# Band gap, formation energy, minimum optical phonon frequency and maximum zone-centre phonon frequency without LO shift of crystals that contain phosphorus

For 6 crystals that contain phosphorus, the band gap, formation energy, minimum optical phonon frequency and maximum zone-centre phonon frequency without LO shift were calculated with PBE+D3(BJ) in Quantum ESPRESSO 7.5 and are given in the table.

```
crystal  structure  band gap (eV)  formation energy (eV/atom)  min. optical phonon at Γ (cm⁻¹)  max. phonon at Γ, no LO shift (cm⁻¹)
AlPS4        P-42c            2.4                       -0.66                             68.2                                 588.5
Na5PH2      P4/mmm            0.5                       -0.19                            109.2                                 759.3
GaBP2          R3m            0.4                       -0.16                            124.3                                 728.0
AlB2PN2         Cm            0.6                       -0.51                            176.7                                1386.8
AlBPN          R3m            0.8                       -0.81                            198.7                                 854.5
Li5PH2      P4/mmm            0.7                       -0.50                            249.1                                 923.2
```

Where the formation energy is higher, the band gap is mostly smaller. An exception: AlPS4, with formation energy -0.66 eV/atom, has a band gap of 2.4 eV, while AlBPN, with formation energy -0.81 eV/atom, has 0.8 eV. So AlPS4 has the higher formation energy, but its band gap is larger. The largest band gap in the table belongs to AlPS4 (2.4 eV), the smallest to GaBP2 (0.4 eV).